For 8 films with (001) faces, the density of states near the Fermi level and work function were calculated with WC using SIESTA, and the results are given in the table. Prior to these calculations, the structures were relaxed with PBEsol.

```json
[
  {"crystal": "LuBi(001)", "crystal structure": "rock salt", "film": "15.3 Å", "DOS within 0.2 eV of the Fermi level (states/eV per atom)": 0.154, "work function (eV)": 3.91},
  {"crystal": "Fe2MoB4(001)", "crystal structure": "Immm", "film": "18.8 Å", "DOS within 0.2 eV of the Fermi level (states/eV per atom)": 0.486, "work function (eV)": 4.30},
  {"crystal": "ZrN(001)", "crystal structure": "rock salt", "film": "20.4 Å", "DOS within 0.2 eV of the Fermi level (states/eV per atom)": 0.338, "work function (eV)": 2.13},
  {"crystal": "AlCo(001)", "crystal structure": "P2_13", "film": "9.1 Å", "DOS within 0.2 eV of the Fermi level (states/eV per atom)": 1.196, "work function (eV)": 4.40},
  {"crystal": "HfC(001)", "crystal structure": "rock salt", "film": "13.8 Å", "DOS within 0.2 eV of the Fermi level (states/eV per atom)": 0.126, "work function (eV)": 3.98},
  {"crystal": "AlAu(001)", "crystal structure": "Pnma", "film": "12.5 Å", "DOS within 0.2 eV of the Fermi level (states/eV per atom)": 0.328, "work function (eV)": 4.20},
  {"crystal": "NiSi(001)", "crystal structure": "P2_13", "film": "6.7 Å", "DOS within 0.2 eV of the Fermi level (states/eV per atom)": 0.379, "work function (eV)": 4.56},
  {"crystal": "Al9Pt2(001)", "crystal structure": "P2_1/c", "film": "8.8 Å", "DOS within 0.2 eV of the Fermi level (states/eV per atom)": 0.352, "work function (eV)": 4.24}
]
```

The largest work function in the table is found for NiSi(001) (4.56 eV), and the smallest work function for ZrN(001) (2.13 eV). Crystals with a larger work function tend to have a higher density of states near the Fermi level as well. The tendency does not hold for HfC(001) and ZrN(001). With a work function of 3.98 eV, HfC(001) exceeds ZrN(001) (2.13 eV), but its density of states near the Fermi level, 0.126 states/eV per atom, is lower than that of ZrN(001), 0.338 states/eV per atom.